Results for the bulk modulus, volume per atom and density of crystals of space group Imm2 that contain sulfur

The table lists the bulk modulus, volume per atom and density of 8 crystals of space group Imm2 that contain sulfur, calculated with PET-OMAD-S in UPET. The mean atomic mass was not a result of the calculations but followed from the chemical formula.

| crystal | bulk modulus (GPa) | volume per atom (Å³) | density (g/cm³) | mean atomic mass (u) |
|---|---|---|---|---|
| Zn2HgSeS2 | 65.33 | 21.99 | 5.972 | 79.07 |
| ZnCdHgS3 | 64.49 | 22.92 | 5.730 | 79.09 |
| Zn3TeSeS | 60.49 | 23.04 | 5.221 | 72.46 |
| Cd2HgS3 | 59.64 | 24.92 | 5.794 | 86.93 |
| Cd2HgSeS2 | 56.41 | 26.00 | 6.051 | 94.75 |
| MgCd4Se4S | 51.48 | 26.97 | 5.060 | 82.19 |
| Mg4Cd4TeSe3S4 | 50.32 | 26.03 | 4.145 | 64.98 |
| Hg3TeSeS | 48.44 | 29.46 | 7.896 | 140.07 |

The bulk modulus tended to fall as the volume per atom rose. One deviation concerned MgCd4Se4S and Mg4Cd4TeSe3S4. Although MgCd4Se4S had the larger volume per atom, with 26.97 Å³ against 26.03 Å³, its bulk modulus (51.48 GPa) was higher than that of Mg4Cd4TeSe3S4 (50.32 GPa). A mean bulk modulus of 63.44 GPa was found for the 3 crystals that contain zinc, and one of 53.26 GPa for the rest. The extremes of the bulk modulus were 65.33 GPa for Zn2HgSeS2 and 48.44 GPa for Hg3TeSeS.